Computed Young's modulus and density for crystals of space group P1

This table collects PET-OMat-S results for the Young's modulus and density of 10 crystals of space group P1. I performed the calculations with UPET 0.3.1. The mean atomic mass is taken from the formula of each crystal and does not come from the computations.

| crystal | Young's modulus (GPa) | mean atomic mass (u) | density (g/cm³) |
|---|---|---|---|
| Ga4Ag4TeSeS6 | 51.06 | 69.33 | 4.9 |
| TaVTe5Se3 | 53.10 | 110.68 | 6.9 |
| TaVTeSe7 | 71.67 | 91.23 | 6.6 |
| AgAu3Pt | 71.80 | 178.77 | 17.1 |
| Pd3Pt5Se8 | 80.67 | 120.40 | 9.8 |
| Al5Ga4In3As12 | 86.11 | 69.06 | 4.6 |
| Si6Ge3Sn2C | 109.36 | 52.99 | 4.2 |
| Co2Ni2SiGe3 | 168.33 | 60.15 | 7.6 |
| Zr2HfSi3N8 | 191.56 | 39.80 | 5.5 |
| SiSnC8 | 474.13 | 24.29 | 4.9 |

At the upper end of the Young's modulus values lies SiSnC8 with 474.13 GPa. At the lower end lies Ga4Ag4TeSeS6 with 51.06 GPa. Across the table, the mean atomic mass and the Young's modulus broadly move in opposite directions. An exception is found for AgAu3Pt and Ga4Ag4TeSeS6: the mean atomic mass of AgAu3Pt is higher (178.77 u against 69.33 u), yet its Young's modulus is higher (71.80 GPa against 51.06 GPa). The 4 crystals that contain silicon have a mean Young's modulus of 235.84 GPa, against 69.07 GPa for the rest.